### Net spin moment per atom, degree of spin polarisation near the Fermi level and density of states near the Fermi level for a set of crystals that contain nickel

The net spin moment per atom, degree of spin polarisation near the Fermi level and density of states near the Fermi level listed here for 6 crystals that contain nickel are calculated values. We obtained them with MGGAC in VASP. The crystal structures were relaxed beforehand with a different method, r2SCAN. Unlike the other columns, the mean atomic mass does not come from the calculations but from the formula of each crystal.

| crystal | structure | mean atomic mass (u) | net moment per atom (μB) | degree of spin polarisation (%) | DOS within 0.2 eV of the Fermi level (states/eV per atom) |
|---|---|---|---|---|---|
| Ni3Pt | Cu3Au type | 92.79 | 0.72 | 72.95 | 1.14 |
| Co6NiPt | Pmm2 | 75.92 | 1.50 | 62.31 | 0.72 |
| Co6NiPd | Pmm2 | 64.84 | 1.50 | 63.80 | 0.72 |
| Co6NiRh | Pmm2 | 64.40 | 1.54 | 59.12 | 0.78 |
| Co6NiRu | Pmm2 | 64.17 | 1.50 | 53.42 | 0.82 |
| V2CoNi2Si4 | P3m1 | 43.39 | 0.17 | 39.78 | 0.42 |

Of the crystals listed, Co6NiRh has the largest net spin moment per atom (1.54 μB) and V2CoNi2Si4 the smallest (0.17 μB). Within this set, there is no clear link between density of states near the Fermi level and net spin moment per atom.